Below are calculated surface energy and mean nearest-neighbour distance for 12 films with (001) faces. The values come from PBE calculations run in the unnamed code.

```
crystal       crystal structure    film  surface energy (J/m²)  mean nearest-neighbour distance (Å)
PdTe2(001)                 Pa-3  10.2 Å                   0.25                                2.726
BaF2(001)                  Pnma   8.0 Å                   0.35                                2.575
Ca2InN(001)                Cmcm   5.0 Å                   0.54                                2.482
SrAg2Hg(001)               Cmcm  15.1 Å                   0.62                                2.963
SrSi2(001)               P4_132   6.6 Å                   0.82                                2.632
HfO2(001)                P2_1/c  13.2 Å                   1.38                                2.029
Cu5Au(001)                 P2/m  12.8 Å                   1.43                                2.579
PtSi(001)                  Pnma   9.0 Å                   1.45                                2.414
CoMo2S4(001)               C2/m  16.1 Å                   1.91                                2.282
Fe(001)                     fcc   3.5 Å                   2.22                                2.463
HfVN2(001)                 Pmmn  15.3 Å                   2.31                                2.133
HfTiN2(001)                Pmmn   6.2 Å                   2.71                                2.117
```

Across the table, the mean nearest-neighbour distance largely falls as the surface energy rises. The trend does not hold for Fe(001) compared with HfO2(001). With a surface energy of 2.22 J/m² against 1.38 J/m², Fe(001) still has the larger mean nearest-neighbour distance, 2.463 Å against 2.029 Å. Likewise, SrAg2Hg(001) has a higher surface energy than BaF2(001) (0.62 J/m² vs. 0.35 J/m²) but the larger mean nearest-neighbour distance of the two (2.963 Å vs. 2.575 Å).